## Young's modulus, elastic constant C44 and elastic constant C13, crystals that contain titanium

For 14 crystals that contain titanium, Young's modulus, elastic constant C44 and elastic constant C13 as calculated with rigid-ion Morse using LAMMPS 22 Jul 2025.

| crystal | structure | Young's modulus (GPa) | C44 (GPa) | C13 (GPa) |
|---|---|---|---|---|
| Zr4TiO10 | R-3m | 357.94 | 223 | 225.2 |
| Sc4Zr2TiO12 | R-3 | 281.99 | 127 | 157.1 |
| TiO2 | P4_2/mnm | 330.97 | 135 | 144.8 |
| Ba3Ti2SnO9 | P4/mmm | 228.80 | 118 | 119.2 |
| Sr3Ti2SnO9 | P4/mmm | 240.91 | 110 | 112.2 |
| BaSrTiSnO6 | P4/mmm | 233.03 | 107 | 109.7 |
| Ba3TiSn2O9 | P4/mmm | 230.69 | 107 | 108.0 |
| SrSc2TiO6 | R3 | 188.69 | 70 | 98.9 |
| MgTi2NiO6 | R3 | 209.73 | 59 | 84.9 |
| Mg4Ti2SiGeO12 | R3 | 212.77 | 59 | 84.0 |
| Mg2TiSnO6 | R3 | 191.14 | 55 | 82.0 |
| MgTi2CoO6 | R3 | 195.72 | 52 | 77.5 |
| TiSiO4 | P-3m1 | 95.52 | 28 | 74.8 |
| Ca3TiCoO6 | R-3c | 145.34 | 55 | 50.7 |

Crystals with a higher elastic constant C44 mostly have a higher elastic constant C13. Ca3TiCoO6 and MgTi2CoO6 go against this. Ca3TiCoO6 has the higher elastic constant C44 (55 GPa against 52 GPa) but a lower elastic constant C13 (50.7 GPa against 77.5 GPa). For the 4 crystals that contain magnesium, the mean elastic constant C13 is 82.1 GPa, compared with 120.1 GPa for the rest. The highest elastic constant C13 belongs to Zr4TiO10 at 225.2 GPa, the lowest elastic constant C13 to Ca3TiCoO6 at 50.7 GPa.